The values in the following table, the net spin moments per atom of 7 crystals that contain molybdenum, were obtained from HSE06 calculations in the unnamed code. The geometries were taken from an earlier relaxation with PBEsol, a method different from the one used here. The mean atomic mass listed here follows from the formula and is not an outcome of the calculations.

```
crystal             mean atomic mass (u)  net moment per atom (μB)
KLaMoO4 (P4/nmm)                    48.3                     0.229
Hf2TiMoO8 (Pm)                      52.4                     0.167
ZrTiMo2N4 (P3m1)                    48.4                     0.110
CdMoF6 (R-3)                        40.3                     0.250
Cs4MoPbCl12 (R-3m)                  70.0                     0.111
MoSnO4 (I4_1md)                     46.4                     0.333
MoO2 (rutile)                       42.6                     0.667
```

On the whole, the mean atomic mass is lower where the net spin moment per atom is larger, although the rule is not strict. Hf2TiMoO8 and ZrTiMo2N4 provide a counterexample. The net spin moment per atom of Hf2TiMoO8 is larger (0.167 μB against 0.110 μB), but the mean atomic mass of Hf2TiMoO8 is higher (52.4 u against 48.4 u).